Here are 7 point defects in crystals that contain nitrogen, each with its density of states near the Fermi level, change in volume per atom and distance to the site's neighbours. The numbers come from calculations with PBE, run in GPAW.

| crystal | crystal structure | defect | DOS within 0.4 eV of the Fermi level (states/eV per atom) | change in volume (%) | mean distance to neighbours (Å) |
|---|---|---|---|---|---|
| RuMoN2 | P6_3/mmc | 25% Sn | 0.69 | 8.171 | 2.7081 |
| TaNb2N3 | P-6m2 | 16.7% C | 0.26 | 0.877 | 2.2304 |
| ZrTaCN | R3m | 25% Nb, +4.5% biaxial strain in the (0001) plane | 0.35 | 0.089 | 2.3054 |
| Hf2TiNbN4 | Pmn2_1 | 25% Na | 0.28 | −0.133 | 2.3193 |
| HfN | zinc blende | Ta-doped, cell of 32 atoms | 0.35 | −0.694 | 2.0706 |
| Hf4C3N | Pm-3m | Nb-doped, cell of 32 atoms | 0.21 | −0.821 | 2.2795 |
| Hf7TiC4N4 | Pmm2 | W-doped, cell of 32 atoms | 0.25 | −1.125 | 2.2537 |

Of all the crystals here, RuMoN2 with 25% Sn has the largest change in volume per atom, at 8.171 %. W-doped Hf7TiC4N4 has the smallest, at −1.125 %. As a rule, the density of states near the Fermi level is higher where the change in volume per atom is larger. The tendency does not hold for TaNb2N3 with 16.7% C and Ta-doped HfN. Of the two, TaNb2N3 with 16.7% C has the larger change in volume per atom, at 0.877 % compared with −0.694 %. But its density of states near the Fermi level of 0.26 states/eV per atom is lower than the 0.35 states/eV per atom of Ta-doped HfN.